Volume per atom and basal-plane thermal expansion coefficient at 300 K across crystals of space group I4/mmm

The rows hold 17 crystals of space group I4/mmm. Their volume per atom and basal-plane thermal expansion coefficient at 300 K are calculated values, obtained with PET-OMAD-S in UPET.

```json
[
  {"crystal": "TaSi2", "volume per atom (Å³)": 14.410, "basal-plane thermal expansion coefficient at 300 K (×10⁻⁶/K)": 7},
  {"crystal": "TaGa3", "volume per atom (Å³)": 15.399, "basal-plane thermal expansion coefficient at 300 K (×10⁻⁶/K)": 17},
  {"crystal": "TaNi3", "volume per atom (Å³)": 11.898, "basal-plane thermal expansion coefficient at 300 K (×10⁻⁶/K)": 6},
  {"crystal": "NbW2", "volume per atom (Å³)": 16.281, "basal-plane thermal expansion coefficient at 300 K (×10⁻⁶/K)": 5},
  {"crystal": "WSi2", "volume per atom (Å³)": 13.378, "basal-plane thermal expansion coefficient at 300 K (×10⁻⁶/K)": 7},
  {"crystal": "Ca2As", "volume per atom (Å³)": 26.374, "basal-plane thermal expansion coefficient at 300 K (×10⁻⁶/K)": 30},
  {"crystal": "YAu2", "volume per atom (Å³)": 20.141, "basal-plane thermal expansion coefficient at 300 K (×10⁻⁶/K)": 15},
  {"crystal": "BePd2", "volume per atom (Å³)": 12.139, "basal-plane thermal expansion coefficient at 300 K (×10⁻⁶/K)": 11},
  {"crystal": "K2HgO2", "volume per atom (Å³)": 20.966, "basal-plane thermal expansion coefficient at 300 K (×10⁻⁶/K)": 38},
  {"crystal": "Sc2GaN3", "volume per atom (Å³)": 10.660, "basal-plane thermal expansion coefficient at 300 K (×10⁻⁶/K)": 14},
  {"crystal": "Rb2HgO2", "volume per atom (Å³)": 23.944, "basal-plane thermal expansion coefficient at 300 K (×10⁻⁶/K)": 37},
  {"crystal": "Cs2HgO2", "volume per atom (Å³)": 27.422, "basal-plane thermal expansion coefficient at 300 K (×10⁻⁶/K)": 39},
  {"crystal": "ZrAu2", "volume per atom (Å³)": 18.210, "basal-plane thermal expansion coefficient at 300 K (×10⁻⁶/K)": 14},
  {"crystal": "BaO2", "volume per atom (Å³)": 16.188, "basal-plane thermal expansion coefficient at 300 K (×10⁻⁶/K)": 35},
  {"crystal": "Na2HgO2", "volume per atom (Å³)": 15.442, "basal-plane thermal expansion coefficient at 300 K (×10⁻⁶/K)": 27},
  {"crystal": "TiMo2", "volume per atom (Å³)": 15.337, "basal-plane thermal expansion coefficient at 300 K (×10⁻⁶/K)": 5},
  {"crystal": "InAu2", "volume per atom (Å³)": 18.691, "basal-plane thermal expansion coefficient at 300 K (×10⁻⁶/K)": 22}
]
```

Sort the rows by basal-plane thermal expansion coefficient at 300 K, and the volume per atom mostly rises along with it. Sc2GaN3 breaks the tendency. With 14 ×10⁻⁶/K, its basal-plane thermal expansion coefficient at 300 K is larger than the 5 ×10⁻⁶/K of NbW2. Its volume per atom of 10.660 Å³ is smaller than the 16.281 Å³ of NbW2. The mean basal-plane thermal expansion coefficient at 300 K is 35 ×10⁻⁶/K for the 5 crystals that contain oxygen, and 13 ×10⁻⁶/K for the rest.